Listed below are the mean nearest-neighbour distance and density of states near the Fermi level of 13 crystals that contain nickel, as calculated with PBE in Quantum ESPRESSO 7.5. The column of mean atomic masses is given by the formula of each crystal rather than by the calculations.

| crystal | structure | mean nearest-neighbour distance (Å) | DOS within 0.2 eV of the Fermi level (states/eV per atom) | mean atomic mass (u) |
|---|---|---|---|---|
| Al3NiRu2 | P-3m1 | 2.542 | 0.2 | 57.0 |
| InNi2Sn | Heusler | 2.742 | 0.3 | 87.7 |
| TiNiSi2 | Pmn2_1 | 2.423 | 0.4 | 40.7 |
| NiCu7 | Im-3m | 2.483 | 0.4 | 62.9 |
| GaNi3C | Pm-3m | 2.049 | 0.5 | 51.6 |
| NiPtSi | P6_3/mmc | 2.438 | 0.6 | 94.0 |
| MgNi | CsCl type | 2.639 | 0.6 | 41.5 |
| Fe2NiPt | Pmmm | 2.527 | 0.6 | 91.4 |
| La2InNi2 | P4/mbm | 2.824 | 0.7 | 102.0 |
| ZrNi | CsCl type | 2.781 | 1.2 | 75.0 |
| Ni7Cu | Fm-3m | 2.494 | 1.4 | 59.3 |
| Ni3Pd | Cu3Au type | 2.578 | 1.7 | 70.6 |
| FeCoNi2 | Heusler | 2.449 | 1.8 | 58.0 |

The highest density of states near the Fermi level in the table is found for FeCoNi2 (1.8 states/eV per atom), and the lowest density of states near the Fermi level for Al3NiRu2 (0.2 states/eV per atom). Within this set, the mean atomic mass cannot be inferred from the density of states near the Fermi level, as no clear trend connects the two.